### Band gap and effective hole mass of crystals that contain magnesium

We report the band gap and effective hole mass of 12 crystals that contain magnesium. The values were obtained from PBEsol calculations in Quantum ESPRESSO. The column for mean atomic mass is derived from the formula, not from the calculations.

| crystal | structure | band gap (eV) | hole mass (mₑ) | mean atomic mass (u) |
|---|---|---|---|---|
| SrMgF4 | R-3m | 5.834 | 3.255 | 31 |
| Mg4Si2GeSnO12 | P1 | 2.862 | 4.098 | 27 |
| Mg3CdSe4 | P-43m | 1.919 | 0.413 | 63 |
| MgZn5Se6 | P3m1 | 1.319 | 0.287 | 69 |
| Mg2PCl | P-6m2 | 1.152 | 0.622 | 29 |
| MgSiAsP | I2_12_12_1 | 1.083 | 0.280 | 40 |
| Mg4HfTiS8 | P222_1 | 1.022 | 0.717 | 41 |
| MgZn2GaInO6 | Pm | 0.923 | 0.873 | 40 |
| Mg3ZnSe4 | R-3m | 0.835 | 0.554 | 57 |
| Mg4CdSnO6 | P-3m1 | 0.737 | 1.809 | 35 |
| Mg3As2 | Pn-3m | 0.588 | 0.488 | 45 |
| Mg2Sc2GaInC4 | I-42m | 0.371 | 4.405 | 37 |

Mg2Sc2GaInC4 shows the largest effective hole mass, 4.405 mₑ. At the other end, MgSiAsP has the smallest effective hole mass, 0.280 mₑ. A higher mean atomic mass generally goes with a smaller effective hole mass, although not in every case. Mg3ZnSe4 and MgSiAsP run against this tendency. Mg3ZnSe4 has the higher mean atomic mass of the two (57 u against 40 u), yet its effective hole mass is larger (0.554 mₑ against 0.280 mₑ). The comparison of Mg2Sc2GaInC4 with Mg2PCl also departs from the tendency. The mean atomic mass is 37 u for Mg2Sc2GaInC4 and 29 u for Mg2PCl, so it is higher for Mg2Sc2GaInC4. The effective hole mass of Mg2Sc2GaInC4, 4.405 mₑ, is nonetheless larger than the 0.622 mₑ obtained for Mg2PCl. The 3 crystals that contain selenium have a mean effective hole mass of 0.418 mₑ, compared with 1.839 mₑ for the others.